### Calculated net spin moments per atom of crystals that contain oxygen

Listed below are the net spin moments per atom of 16 crystals that contain oxygen. The numbers come from calculations with PBE as the method and CP2K as the code. Before these calculations, the crystal structures had been relaxed with PBEsol. Unlike the other columns, the mean atomic mass needs no calculation. It is fixed by the chemical formula.

```
crystal     structure  net moment per atom (μB)  mean atomic mass (u)
HfTi2WO8         Cmm2                     0.157                 48.84
SrRu2SnO6       Fm-3m                     0.000                 50.45
Mg2VFeO6       P4/mmm                     0.244                 25.14
Ti3Ni3O8         R-3m                     0.286                 31.98
GaFeO3            R-3                     0.000                 34.71
La2InRuO6        I4/m                     0.100                 58.97
HfVO4          Pmc2_1                     0.167                 48.90
NbMnO4           Cmmm                     0.667                 35.31
Ca3LiRuO6        R-3c                     0.005                 29.48
SrCaRu2O6      P4/mmm                     0.000                 42.58
SrMnO3       P6_3/mmc                     0.600                 38.11
V3RuO8           C2/m                     0.000                 31.82
VBO3             R-3c                     0.400                 21.95
SrFeTeO          Cmcm                     0.784                 71.77
La3TiAl2O9     P4/mmm                     0.043                 44.17
Ti2MoSnO8        Immm                     0.159                 36.53
```

In these data the mean atomic mass does not follow the net spin moment per atom in any evident way.